## Crystals that contain silicon: band gaps

Here we turn to 13 crystals that contain silicon. Their band gaps, as calculated with PBE+D3 in CP2K, are listed in the table that follows. All crystal structures had first been relaxed with PBEsol, and the calculations were then carried out on those structures. We should add that the mean atomic mass does not come from the calculations, since it is fixed by the chemical formula alone.

| crystal | band gap (eV) | mean atomic mass (u) |
|---|---|---|
| Si3Ge5C2 (R3m) | 0.000 | 47.1 |
| Si2GeC (Pmn2_1) | 0.000 | 35.2 |
| Ba2SrSi6 (P-3m1) | 0.000 | 59.0 |
| BaSi2 (P6/mmm) | 0.000 | 64.5 |
| SiGe3Sn2 (P3m1) | 0.000 | 80.6 |
| SiGe2Sn (I2_12_12_1) | 0.186 | 73.0 |
| SiSn3O8 (P2) | 1.518 | 42.7 |
| SiSnC2 (P6_3mc) | 1.679 | 42.7 |
| SiGe3O8 (C2/m) | 2.140 | 31.2 |
| Si3Ge3N8 (C2) | 3.018 | 29.6 |
| Mg4SiGe3N8 (P1) | 3.221 | 28.5 |
| Si2GeN4 (P2_1/m) | 3.556 | 26.4 |
| Al2SiO5 (C2/c) | 5.794 | 20.3 |

Splitting the table into the 3 crystals that contain nitrogen and those that do not, we find mean values of the band gap of 3.265 eV and 1.132 eV respectively. The table suggests that the band gap generally runs against the mean atomic mass: crystals whose mean atomic mass is higher mostly have a band gap that is smaller. Looking closely, SiGe2Sn and Si3Ge5C2 do not fit the pattern. The mean atomic mass is 73.0 u for SiGe2Sn and 47.1 u for Si3Ge5C2, while the band gap is 0.186 eV for SiGe2Sn and 0.000 eV for Si3Ge5C2, so the band gap of SiGe2Sn is larger.